### Calculated values of mean nearest-neighbour distance and density for crystals that contain silicon

For 10 crystals that contain silicon, the table gives the mean nearest-neighbour distance and density as we calculate them with SevenNet-0, using SevenNet. We add the mean atomic mass from the formula. It is not a result of the calculations.

```
crystal,structure,mean nearest-neighbour distance (Å),mean atomic mass (u),density (g/cm³)
SiO2,P6_3/mmc,1.6147,20,1.92
ZnSiO3,R3c,1.8329,28,5.39
Si6Ge,R3m,2.3735,34,2.75
Sc2AlSi2,P4/mbm,2.5648,35,3.30
TiMnCo4Si2,P4/nmm,2.4411,49,7.21
NbMoSiC,Pmm2,2.3102,57,7.08
Co3PtSi4,R3,2.3415,61,8.45
LaAlSi,I4_1md,2.7292,65,4.69
SrZrRu6Si4,P6/mmm,2.5434,75,7.65
Sc2Pt3Si2,Pbam,2.5477,104,10.63
```

The mean atomic mass tends to rise with the density: where the density is higher, the mean atomic mass is mostly higher too. TiMnCo4Si2 and LaAlSi go against this tendency: TiMnCo4Si2 has the higher density (7.21 g/cm³ against 4.69 g/cm³), yet its mean atomic mass is lower, 49 u against 65 u.

Density divides mean atomic mass by volume per atom, and LaAlSi loses on volume: 22.9 Å³ against 11.4 Å³ for TiMnCo4Si2. That is why it is less dense despite its heavier atoms. SiO2 gives the lowest density we find in this table, 1.92 g/cm³, while Sc2Pt3Si2 gives the highest density, 10.63 g/cm³.